### Formation energy, density and mean nearest-neighbour distance of crystals of space group P-6m2: calculated values

The table lists the formation energy, density and mean nearest-neighbour distance of 9 crystals of space group P-6m2, as calculated at the AM05 level with VASP 6.6.1.

| crystal | formation energy (eV/atom) | density (g/cm³) | mean nearest-neighbour distance (Å) |
|---|---|---|---|
| Mn2CoIrGe2 | −0.1848 | 10.89 | 2.43 |
| Co5Pd | 0.0685 | 9.95 | 2.43 |
| TaNbGaCo3 | −0.3292 | 11.32 | 2.46 |
| In2Ni3Cu | −0.0304 | 9.49 | 2.50 |
| Sr2NiCuP2 | −0.8295 | 5.02 | 2.57 |
| Na2LiCuSe2 | −0.8189 | 3.77 | 2.64 |
| Sr2NiCuAs2 | −0.7658 | 5.76 | 2.65 |
| Sr2NiCuSb2 | −0.6415 | 5.96 | 2.81 |
| CaPbP | −0.3152 | 5.87 | 2.96 |

A higher density is, in most cases, accompanied by a higher formation energy. A departure from this tendency is seen for TaNbGaCo3 and In2Ni3Cu. Although the density of TaNbGaCo3 (11.32 g/cm³) is higher than that of In2Ni3Cu (9.49 g/cm³), its formation energy is lower, at −0.3292 eV/atom against −0.0304 eV/atom. Although Sr2NiCuAs2 and CaPbP have almost equal densities (5.76 g/cm³ and 5.87 g/cm³), a clear difference in the formation energy is found, with −0.7658 eV/atom against −0.3152 eV/atom. In the series Sr2NiCuP2 5.02 g/cm³, Sr2NiCuAs2 5.76 g/cm³, Sr2NiCuSb2 5.96 g/cm³, where a single element is replaced by the next element down its group, the density rises at each step.